Results for crystals that contain indium: density, maximum zone-centre phonon frequency without LO shift and volume per atom

Below are 10 crystals that contain indium. For each, the density, maximum zone-centre phonon frequency without LO shift and volume per atom were calculated. The calculations used SevenNet-0+D3(BJ) in SevenNet.

```
crystal	structure	density (g/cm³)	max. phonon at Γ, no LO shift (cm⁻¹)	volume per atom (Å³)
ScAlGaInO6	R3	5.464	656.38	10.71
In4Sb3P	P-4m2	5.468	269.15	32.48
In4Se3S3	P2/m	5.490	258.88	23.96
Ga7InTe8	P3m1	5.517	255.54	30.54
Ga3InTe4	P3m1	5.553	250.31	31.19
AlInO3	I4/mcm	6.170	887.88	10.22
Ga3InN4	P3m1	6.299	668.91	12.52
La2ScInO6	R-3	6.462	651.77	13.71
La2InFeO6	R-3	6.828	626.21	13.24
Lu4NbInO10	Cc	7.311	859.58	15.15
```

Where the volume per atom is larger, the maximum zone-centre phonon frequency without LO shift is mostly lower. Check In4Sb3P and Ga7InTe8 for yourself. In4Sb3P has the larger volume per atom (32.48 Å³, against 30.54 Å³ for Ga7InTe8), yet its maximum zone-centre phonon frequency without LO shift (269.15 cm⁻¹) is higher than that of Ga7InTe8 (255.54 cm⁻¹). For AlInO3, the maximum zone-centre phonon frequency without LO shift is 887.88 cm⁻¹. No other crystal here reaches that. At the other end stands Ga3InTe4, with 250.31 cm⁻¹.